The following band gaps of 10 crystals that contain indium come from calculations I ran in CP2K with PBE+D4. The crystal structures were relaxed beforehand with PBE. The mean atomic mass column comes from the formula alone, not from the calculations.

```
crystal           band gap (eV)  mean atomic mass (u)
In2Se3 (Ia-3)              0.00                 93.31
GaIn2P3 (P3m1)             0.39                 65.38
Al4InAs2P3 (Cm)            1.31                 46.55
InGaZnO4 (R3m)             1.08                 44.85
AlIn2N3 (Cmc2_1)           0.93                 49.77
GaIn2AsP2 (P4mm)           0.00                 72.71
GaIn2N3 (P3m1)             0.00                 56.90
Al3Ga2InAs6 (P1)           0.71                 65.40
Al2In6AsN7 (Cm)            0.00                 57.24
In2S3 (Ia-3)               0.49                 65.16
```

On the whole, the band gap falls as the mean atomic mass rises, though not for every pair. Al3Ga2InAs6 and GaIn2N3 go against this: Al3Ga2InAs6 has the higher mean atomic mass of the two (65.40 u against 56.90 u), yet its band gap is larger (0.71 eV against 0.00 eV). There is a further exception in my results. For GaIn2P3 I obtain a mean atomic mass of 65.38 u and a band gap of 0.39 eV, whereas for Al2In6AsN7 the values are 57.24 u and 0.00 eV. So GaIn2P3 has the higher mean atomic mass, yet its band gap is larger than that of Al2In6AsN7.